What follows is a set of 10 crystals of space group P1, with the volume per atom and band gap of each worked out by calculation with PBEsol in GPAW.

| crystal | volume per atom (Å³) | band gap (eV) |
|---|---|---|
| CdGeAsP | 24.1 | 0.000 |
| SiSeS | 23.6 | 2.498 |
| HfSi2Ge2SnN8 | 11.7 | 1.471 |
| Ru3OsGeSn3 | 16.3 | 0.000 |
| AuPtGe7Sn | 18.8 | 0.000 |
| SiGeSeS3 | 23.6 | 1.874 |
| Zn2CdHg2PbS6 | 20.9 | 0.661 |
| Ga4Te3Se2S | 27.3 | 0.992 |
| ScInSiGeO7 | 12.2 | 3.374 |
| Co2NiPdSi4 | 11.6 | 0.000 |

Of all the crystals here, Ga4Te3Se2S has the largest volume per atom, at 27.3 Å³, and Co2NiPdSi4 the smallest volume per atom, at 11.6 Å³. Knowing the volume per atom of a crystal in this table tells one little about its band gap. Averaged over the 3 crystals that contain selenium, the volume per atom is 24.8 Å³. For the others, it is 16.5 Å³.

PBEsol generally underestimates band gaps compared with measured values.